The table below gives the substitution energy and change in volume per atom of 13 antimony-doped crystals that contain silicon. All values were obtained from r2SCAN calculations carried out in the unnamed code.

| crystal | crystal structure | defect | substitution energy (eV) | change in volume (%) |
|---|---|---|---|---|
| Zr5Si3 | P6_3/mcm | Sb-doped, cell of 48 atoms | 0.4 | 0.9 |
| Si2Sn | Cm | Sb-doped, cell of 36 atoms | 0.4 | 0.0 |
| SiGe | P-6m2 | Sb-doped, +0.8% biaxial strain in the (0001) plane, cell of 36 atoms | 1.0 | 0.6 |
| Si5Ge3C2 | Cm | Sb-doped, cell of 30 atoms | 1.4 | 1.6 |
| Co3PdSi3Ge | R3 | Sb-doped, cell of 32 atoms | 1.5 | 2.1 |
| PtIrSi2 | P2_1/m | Sb-doped, cell of 32 atoms | 1.7 | 2.1 |
| LiRh2Si2 | P4/mbm | Sb-doped, cell of 30 atoms | 2.0 | 2.9 |
| Mo3Si5Ge | Fmm2 | Sb-doped, cell of 27 atoms | 2.3 | 2.8 |
| SiC | P6_3mc | Sb-doped, cell of 32 atoms | 5.2 | 3.0 |
| Si3SnO8 | P2/m | Sb-doped, cell of 48 atoms | 6.6 | 3.9 |
| MgSiN2 | Pna2_1 | Sb-doped, cell of 32 atoms | 6.9 | 3.7 |
| MgZnSi2O6 | R3 | Sb-doped, cell of 40 atoms | 7.1 | 4.6 |
| Al2SiGeO7 | Cm | Sb-doped, cell of 44 atoms | 7.4 | 1.5 |

The largest change in volume per atom in the table is that of Sb-doped MgZnSi2O6 (4.6 %), and the smallest is that of Sb-doped Si2Sn (0.0 %). Broadly speaking, the substitution energy follows the change in volume per atom: where one is larger, the other is usually higher. The comparison of Sb-doped LiRh2Si2 with Sb-doped Al2SiGeO7 runs counter to this trend. Although Sb-doped LiRh2Si2 has the larger change in volume per atom of the two (2.9 % against 1.5 %), its substitution energy is lower (2.0 eV against 7.4 eV). In each case the defect carries no charge, and the energy is referenced to exchange of atoms with the pure elements.